### Table: density of states near the Fermi level and work function of films that contain tungsten

The table below lists the density of states near the Fermi level and work function of 9 films that contain tungsten, calculated with PW91 in VASP. Each crystal structure was first relaxed with PBEsol, and the calculations were then performed on the relaxed structures.

```json
[
  {"crystal": "W3Mo2(001)", "crystal structure": "C2/m", "film": "10.0 Å", "DOS within 0.2 eV of the Fermi level (states/eV per atom)": 0.71, "work function (eV)": 3.881},
  {"crystal": "WSiGe(110)", "crystal structure": "I4mm", "film": "9.2 Å", "DOS within 0.2 eV of the Fermi level (states/eV per atom)": 0.57, "work function (eV)": 4.418},
  {"crystal": "TaWSi4(010)", "crystal structure": "Cmmm", "film": "4.0 Å", "DOS within 0.2 eV of the Fermi level (states/eV per atom)": 1.02, "work function (eV)": 4.465},
  {"crystal": "WSi2(001)", "crystal structure": "I4/mmm", "film": "3.9 Å", "DOS within 0.2 eV of the Fermi level (states/eV per atom)": 1.13, "work function (eV)": 4.527},
  {"crystal": "WGe2(001)", "crystal structure": "I4/mmm", "film": "8.2 Å", "DOS within 0.2 eV of the Fermi level (states/eV per atom)": 0.63, "work function (eV)": 4.574},
  {"crystal": "WP(11-20)", "crystal structure": "WC type", "film": "6.4 Å", "DOS within 0.2 eV of the Fermi level (states/eV per atom)": 0.59, "work function (eV)": 4.643},
  {"crystal": "HfWTe8(100)", "crystal structure": "P422", "film": "13.0 Å", "DOS within 0.2 eV of the Fermi level (states/eV per atom)": 0.58, "work function (eV)": 4.764},
  {"crystal": "CoWSi(100)", "crystal structure": "Pnma", "film": "12.0 Å", "DOS within 0.2 eV of the Fermi level (states/eV per atom)": 0.85, "work function (eV)": 4.860},
  {"crystal": "Co2W2BP(010)", "crystal structure": "Pmn2_1", "film": "5.8 Å", "DOS within 0.2 eV of the Fermi level (states/eV per atom)": 1.04, "work function (eV)": 4.983}
]
```

For this set of crystals, the density of states near the Fermi level neither rises nor falls consistently with the work function.